The following table contains calculated electron affinity, band gap and ionisation energy for 13 films with (100) faces that contain tellurium. The calculations used HSE06@PBE as implemented in GPAW. The structures used here had been relaxed previously with a separate method, r2SCAN.

| crystal | crystal structure | film | electron affinity (eV) | band gap (eV) | ionisation energy (eV) |
|---|---|---|---|---|---|
| Na2TeO3(100) | Pma2 | 21.2 Å | 1.196 | 3.70 | 4.901 |
| MgZn2Te3(100) | Imm2 | 4.4 Å | 2.705 | 3.38 | 6.080 |
| BaTeS2(100) | P-42_1m | 3.6 Å | 3.082 | 1.78 | 4.863 |
| Cd2TeSe(100) | Pmn2_1 | 4.5 Å | 3.402 | 2.66 | 6.064 |
| ZnCd2Te3(100) | Imm2 | 6.7 Å | 3.417 | 2.29 | 5.703 |
| Zn3TeSeS(100) | Imm2 | 6.1 Å | 3.434 | 2.40 | 5.831 |
| ZnCdHgTe3(100) | Imm2 | 6.7 Å | 3.656 | 1.83 | 5.488 |
| Zn4TeSe2S(100) | I-42m | 8.5 Å | 3.767 | 1.20 | 4.971 |
| Cd6TeS5(100) | C2 | 6.3 Å | 3.848 | 2.29 | 6.139 |
| MgHg2Te3(100) | I-4m2 | 9.2 Å | 3.942 | 1.66 | 5.604 |
| Pb4TeSeS2(100) | C2/m | 14.1 Å | 4.006 | 1.68 | 5.684 |
| GaTlTe2(100) | I4/mcm | 4.2 Å | 4.263 | 1.29 | 5.556 |
| Mg2Cd2HgTeSe4(100) | C2 | 9.7 Å | 4.468 | 1.87 | 6.337 |

The table shows a tendency for the electron affinity and the band gap to vary in opposite directions. Mg2Cd2HgTeSe4(100) and Zn4TeSe2S(100) are one exception. Mg2Cd2HgTeSe4(100) has the larger electron affinity of the two, 4.468 eV compared with 3.767 eV, while its band gap, 1.87 eV, is larger than that of Zn4TeSe2S(100), 1.20 eV. The band gap ranges from 1.20 eV for Zn4TeSe2S(100) to 3.70 eV for Na2TeO3(100).